# A table of band gap and volume per atom for crystals of space group P-4m2

We begin with a table of 7 crystals of space group P-4m2 and their band gap and volume per atom. The values come from calculations with WC, carried out in SIESTA 5.4.2.

| crystal | band gap (eV) | volume per atom (Å³) |
|---|---|---|
| ScAlN2 | 2.078 | 12.372 |
| GaInN2 | 0.314 | 13.612 |
| SiGeSn2C4 | 1.145 | 13.627 |
| GaCuS2 | 0.616 | 18.555 |
| GaInP2 | 0.897 | 23.113 |
| GaInAs2 | 0.000 | 25.980 |
| GaInSb2 | 0.000 | 32.109 |

If we compare the volume per atom with the band gap, we see a general tendency for a larger volume per atom to come with a smaller band gap. The tendency is not without exceptions. Compare GaInP2 with GaInN2: the volume per atom of GaInP2, 23.113 Å³, is larger than the 13.612 Å³ of GaInN2, and yet the band gap of GaInP2, 0.897 eV, is larger than that of GaInN2, 0.314 eV. Of all the crystals listed, GaInSb2 has the largest volume per atom, at 32.109 Å³. The smallest volume per atom belongs to ScAlN2, at 12.372 Å³. As a rule, WC underestimates band gaps compared with measurement.